### Band gap, volume per atom and formation energy for crystals of four elements

Below are 13 crystals of four elements with their band gap, volume per atom and formation energy. All values come from MS0 calculations run in VASP 6.6.1.

| crystal | structure | band gap (eV) | volume per atom (Å³) | formation energy (eV/atom) |
|---|---|---|---|---|
| Ca2SiGeO6 | Fm-3m | 2.65 | 9.792 | −2.673 |
| SrTaNO2 | P4mm | 1.93 | 13.694 | −2.484 |
| Sr2SiGeO6 | Fm-3m | 1.67 | 10.485 | −2.630 |
| LiInCd2Se4 | I-42m | 1.61 | 27.648 | −0.788 |
| Al3SbAsP | Imm2 | 1.57 | 24.251 | −0.518 |
| NaInCd2Se4 | I-42m | 1.41 | 29.820 | −0.749 |
| B3SbAsP | Imm2 | 1.03 | 14.342 | −0.011 |
| AlB2SbP2 | P3m1 | 0.89 | 16.808 | −0.095 |
| GaB2SbP2 | P3m1 | 0.73 | 16.579 | 0.001 |
| InB2SbP2 | P3m1 | 0.16 | 18.276 | 0.215 |
| CsZn4AsN2 | P4/mmm | 0.00 | 17.610 | 0.104 |
| InCd2AuSe4 | I-42m | 0.00 | 28.125 | −0.441 |
| SiSnPb2Sb4 | I-4 | 0.00 | 27.381 | 0.194 |

Across the table the formation energy ranges from −2.673 eV/atom for Ca2SiGeO6 to 0.215 eV/atom for InB2SbP2. The formation energy and the band gap tend to move in opposite directions: where the formation energy is higher, the band gap is usually smaller. GaB2SbP2 goes against this tendency. Its formation energy is higher than that of InCd2AuSe4 (0.001 eV/atom against −0.441 eV/atom), yet its band gap is larger (0.73 eV against 0.00 eV). Among the 3 crystals that contain oxygen, the formation energy averages −2.596 eV/atom. The other crystals average −0.209 eV/atom. In the series AlB2SbP2 −0.095 eV/atom, GaB2SbP2 0.001 eV/atom, InB2SbP2 0.215 eV/atom, each step down the group gives a higher formation energy.